The table below lists density of states near the Fermi level and lattice parameter a for 10 crystals of the CsCl type, calculated with PBE+D3(BJ) in VASP. Mean atomic mass comes from the formula alone, not from the calculations.

| crystal | mean atomic mass (u) | DOS within 0.2 eV of the Fermi level (states/eV per atom) | a (Å) |
|---|---|---|---|
| LuAu | 186 | 0.482 | 3.492 |
| SrHg | 144 | 0.624 | 3.944 |
| LuAg | 141 | 0.542 | 3.518 |
| CdAg | 110 | 0.253 | 3.327 |
| LiAu | 102 | 0.256 | 3.046 |
| BaZn | 101 | 0.741 | 4.020 |
| SrCd | 100 | 0.695 | 3.999 |
| ZnCu | 64 | 0.245 | 2.916 |
| LiIn | 61 | 0.287 | 3.320 |
| SrMg | 56 | 0.869 | 4.117 |

Density of states near the Fermi level ranges from 0.245 states/eV per atom for ZnCu to 0.869 states/eV per atom for SrMg. In most cases, the crystal with the larger lattice parameter a also has the higher density of states near the Fermi level. The tendency breaks for CdAg and LiAu. Although the lattice parameter a of CdAg (3.327 Å) is larger than that of LiAu (3.046 Å), the density of states near the Fermi level of CdAg (0.253 states/eV per atom) is lower than that of LiAu (0.256 states/eV per atom).